### Calculated distance to the site's neighbours, change in volume per atom and maximum gap near the Fermi level for phosphorus-doped crystals

I calculated the distance to the site's neighbours, change in volume per atom and maximum gap near the Fermi level of 11 phosphorus-doped crystals with GFN1-xTB, using tblite 0.8.0, and collected the results in the following table.

```json
[
  {"crystal": "WMoS4", "crystal structure": "P-6m2", "defect": "P-doped, cell of 24 atoms", "mean distance to neighbours (Å)": 2.46, "change in volume (%)": -1.644, "max. gap near the Fermi level (eV)": 0.33},
  {"crystal": "W2Se3S", "crystal structure": "P3m1", "defect": "P-doped, cell of 24 atoms", "mean distance to neighbours (Å)": 2.46, "change in volume (%)": -1.422, "max. gap near the Fermi level (eV)": 0.50},
  {"crystal": "MoS2", "crystal structure": "P6_3/mmc", "defect": "P-doped, +1% biaxial strain in the (0001) plane, cell of 24 atoms", "mean distance to neighbours (Å)": 2.54, "change in volume (%)": -1.206, "max. gap near the Fermi level (eV)": 0.98},
  {"crystal": "ZrSeS", "crystal structure": "Imma", "defect": "P-doped, cell of 24 atoms", "mean distance to neighbours (Å)": 2.56, "change in volume (%)": -1.122, "max. gap near the Fermi level (eV)": 0.26},
  {"crystal": "SiGe", "crystal structure": "wurtzite", "defect": "P-doped, cell of 48 atoms", "mean distance to neighbours (Å)": 2.40, "change in volume (%)": -0.932, "max. gap near the Fermi level (eV)": 0.49},
  {"crystal": "TiSi4C5", "crystal structure": "R3m", "defect": "P-doped, cell of 40 atoms", "mean distance to neighbours (Å)": 1.88, "change in volume (%)": -0.823, "max. gap near the Fermi level (eV)": 0.88},
  {"crystal": "WSeS", "crystal structure": "P-6m2", "defect": "P-doped, cell of 36 atoms", "mean distance to neighbours (Å)": 2.46, "change in volume (%)": -0.692, "max. gap near the Fermi level (eV)": 0.27},
  {"crystal": "GeC7", "crystal structure": "P-43m", "defect": "P-doped, cell of 64 atoms", "mean distance to neighbours (Å)": 1.74, "change in volume (%)": -0.435, "max. gap near the Fermi level (eV)": 4.21},
  {"crystal": "SiC", "crystal structure": "P6_3mc", "defect": "P-doped, −1% biaxial strain in the (0001) plane, cell of 32 atoms", "mean distance to neighbours (Å)": 2.20, "change in volume (%)": 2.001, "max. gap near the Fermi level (eV)": 0.72},
  {"crystal": "C", "crystal structure": "I4_1/amd", "defect": "P-doped, −1% biaxial strain in the (001) plane, cell of 32 atoms", "mean distance to neighbours (Å)": 1.72, "change in volume (%)": 3.228, "max. gap near the Fermi level (eV)": 5.49},
  {"crystal": "BN", "crystal structure": "zinc blende", "defect": "P-doped, cell of 54 atoms", "mean distance to neighbours (Å)": 1.79, "change in volume (%)": 3.634, "max. gap near the Fermi level (eV)": 8.35}
]
```

I found that a larger maximum gap near the Fermi level usually went together with a smaller distance to the site's neighbours. An exception to this was P-doped MoS2: its maximum gap near the Fermi level (0.98 eV) was larger than that of P-doped SiGe (0.49 eV), but its distance to the site's neighbours (2.54 Å) was larger than that of P-doped SiGe (2.40 Å).